### Mean nearest-neighbour distances for crystals that contain vanadium

The table lists the mean nearest-neighbour distances of 6 crystals that contain vanadium, calculated with PBE+D3(BJ) in VASP. The mean atomic mass is not a calculated result. It follows from the formula.

\begin{tabular}{lrrr}
\hline
crystal & structure & mean atomic mass (u) & mean nearest-neighbour distance (Å) \\
\hline
VWO4 & P-6m2 & 50 & 2.0016 \\
VAsCl & P3m1 & 54 & 2.4198 \\
VSe2 & R3m & 70 & 2.4768 \\
V4Te3Se2S3 & P3m1 & 70 & 2.4941 \\
VSnSeS3 & P3m1 & 57 & 2.4987 \\
V2Te3Se & P3m1 & 94 & 2.6166 \\
\hline
\end{tabular}

The mean atomic mass tends to be higher where the mean nearest-neighbour distance is larger. VSnSeS3 and VSe2 go against this. VSnSeS3 has the larger mean nearest-neighbour distance (2.4987 Å against 2.4768 Å), yet its mean atomic mass is lower: 57 u against 70 u. Of all entries, V2Te3Se has the largest mean nearest-neighbour distance and VWO4 the smallest: 2.6166 Å and 2.0016 Å.